Calculated values of the transverse speed of sound, Poisson's ratio, volume per atom and longitudinal speed of sound are reported here for 10 crystals that contain ruthenium. All calculations used PBE as implemented in GPAW.

| crystal | structure | transverse speed of sound (km/s) | Poisson's ratio | volume per atom (Å³) | longitudinal speed of sound (km/s) |
|---|---|---|---|---|---|
| RuTe2 | Pa-3 | 2.98 | 0.222 | 22.319 | 4.98 |
| PdRu3 | Cu3Au type | 3.63 | 0.256 | 14.075 | 6.33 |
| Al2CoRu | P4/mmm | 3.94 | 0.258 | 12.716 | 6.90 |
| CoRu2W | P4/mmm | 3.44 | 0.269 | 13.484 | 6.12 |
| RuSi | P2_13 | 3.53 | 0.291 | 13.320 | 6.49 |
| FeRu2Sn | Heusler | 2.93 | 0.308 | 15.078 | 5.56 |
| Ru2SiAs | Heusler | 3.16 | 0.317 | 13.699 | 6.11 |
| NbRuSb | half-Heusler | 2.73 | 0.327 | 19.656 | 5.38 |
| RuWMo2 | Heusler | 2.64 | 0.351 | 15.489 | 5.52 |
| RuWGe2 | Heusler | 1.80 | 0.409 | 14.797 | 4.60 |

As a rule, though not without exception, the crystals with a higher Poisson's ratio show a lower transverse speed of sound. The tendency does not hold for RuSi compared with RuTe2. Although the Poisson's ratio of RuSi is higher, 0.291 as opposed to 0.222, its transverse speed of sound of 3.53 km/s is higher than the 2.98 km/s of RuTe2. Among the crystals listed, RuWGe2 has the highest Poisson's ratio (0.409) and RuTe2 the lowest (0.222). The 3 crystals that contain tungsten have a mean Poisson's ratio of 0.343, compared with 0.283 for the rest.